Mean nearest-neighbour distance and density of crystals that contain tantalum

This table holds the mean nearest-neighbour distance and density of 12 crystals that contain tantalum. The numbers come from PET-OMat-S calculations run in UPET. The column with mean atomic mass is not a result of the calculations. It follows directly from the formula.

| crystal | structure | mean atomic mass (u) | mean nearest-neighbour distance (Å) | density (g/cm³) |
|---|---|---|---|---|
| Hf3TaSiGe | C2 | 136 | 2.72 | 12.3 |
| Ta2Nb2Si3Ge | Pm | 88 | 2.67 | 8.9 |
| Ti2TaNbAl4Ru8 | I4/mmm | 80 | 2.65 | 9.2 |
| TiTaCu2 | P4/mmm | 89 | 2.64 | 10.0 |
| Ta3Nb2VAs3P3 | C2 | 91 | 2.53 | 9.2 |
| TaNbN2 | P-6m2 | 75 | 2.22 | 11.6 |
| TaNb4N5 | R-3m | 62 | 2.21 | 9.4 |
| TaNb3CN3 | Pmm2 | 64 | 2.20 | 9.6 |
| RbLiTa2O6 | Fm-3m | 55 | 2.17 | 7.1 |
| TaV5Si2C4 | P-3m1 | 45 | 2.14 | 6.8 |
| TaVO4 | I-4m2 | 49 | 2.00 | 6.4 |
| Ta2MnSnO8 | C2/m | 55 | 1.89 | 6.1 |

As a rule, a higher mean atomic mass comes with a larger mean nearest-neighbour distance. There may be exceptions. Take Ta3Nb2VAs3P3 and Ta2Nb2Si3Ge. The mean atomic mass of Ta3Nb2VAs3P3 is higher (91 u vs. 88 u), but its mean nearest-neighbour distance is smaller (2.53 Å vs. 2.67 Å). This goes against the trend.

There is a further exception. Ta2MnSnO8 has a higher mean atomic mass than TaV5Si2C4, 55 u against 45 u. Its mean nearest-neighbour distance, however, is smaller. The values are 1.89 Å for Ta2MnSnO8 and 2.14 Å for TaV5Si2C4. Hf3TaSiGe has the largest mean nearest-neighbour distance in the table, with 2.72 Å. Ta2MnSnO8 has the smallest mean nearest-neighbour distance, with 1.89 Å.